Listed below are the transverse speed of sound, formation energy and mean nearest-neighbour distance of 15 crystals that contain caesium, as calculated with MACE-MPA-0 in MACE.

```
crystal       structure  transverse speed of sound (km/s)  formation energy (eV/atom)  mean nearest-neighbour distance (Å)
CsZn2       cubic Laves                              1.08                        0.24                                 3.39
Cs2YAuI6         P4/mmm                              1.21                       -1.31                                 3.21
CsKI2             P-3m1                              1.26                       -1.63                                 3.70
CsRbPtCl6         F-43m                              1.29                       -1.38                                 2.66
Cs2AuPI6         P4/mmm                              1.35                       -0.78                                 3.09
Cs3AgGe4           Pmmn                              1.35                       -0.20                                 3.03
CsPbBr2Cl        P4/mmm                              1.41                       -1.52                                 3.18
Cs2Na2SiO4          P-1                              1.56                       -2.11                                 2.09
CsGeI2Br         P4/mmm                              1.63                       -1.07                                 3.17
CsInS2           I4/mcm                              1.66                       -0.91                                 2.79
CsErSe3S           Aem2                              1.80                       -1.17                                 2.67
CsLaNi4As4         C2/m                              1.83                       -0.49                                 2.53
CsAlSO             Imma                              2.71                       -1.90                                 2.29
Cs2NbSbO6         Fm-3m                              3.78                       -1.87                                 2.25
Cs2TaNbO6        P4/mmm                              3.81                       -2.43                                 2.25
```

The highest transverse speed of sound in the table belongs to Cs2TaNbO6, with 3.81 km/s, and the lowest to CsZn2, with 1.08 km/s. In most cases, the crystal with the higher transverse speed of sound has the smaller mean nearest-neighbour distance.

An exception: CsGeI2Br has a transverse speed of sound of 1.63 km/s and CsRbPtCl6 one of 1.29 km/s, so the transverse speed of sound of CsGeI2Br is higher. Even so, the mean nearest-neighbour distance of CsGeI2Br (3.17 Å) is larger than that of CsRbPtCl6 (2.66 Å). Averaged over the 4 crystals that contain oxygen, the transverse speed of sound is 2.96 km/s. For the remaining crystals the mean is 1.44 km/s.